**Density and band gap for crystals of space group Imm2**

Listed here are 17 crystals of space group Imm2 with their density and band gap. All values were calculated with PBE in the unnamed plane-wave code.

| crystal | density (g/cm³) | band gap (eV) |
|---|---|---|
| Pt9Rh7 | 17.24 | 0.00 |
| PbF2 | 7.54 | 4.36 |
| ZnSn2N3 | 6.33 | 0.00 |
| Si3Ge5O16 | 5.36 | 2.26 |
| AlGa2N3 | 5.07 | 2.27 |
| Zn2BeSe3 | 4.89 | 1.86 |
| Zn2Be3Se5 | 4.67 | 2.38 |
| Zn5S3O2 | 4.54 | 0.69 |
| Ti3Al | 4.20 | 0.00 |
| Al3Ga2As5 | 4.19 | 1.08 |
| Al3BSb2 | 4.06 | 0.00 |
| BaTe | 3.67 | 2.51 |
| Cd2S5 | 3.13 | 0.00 |
| MgF2 | 3.06 | 5.76 |
| WCl2F4 | 2.62 | 2.78 |
| C | 2.59 | 0.00 |
| Be3S2 | 1.88 | 0.00 |

Split by whether they contain fluorine, the crystals give mean values of band gap of 4.30 eV for the 3 that do and 0.93 eV for those that do not. In this set of crystals, the density does not follow the band gap in any clear way.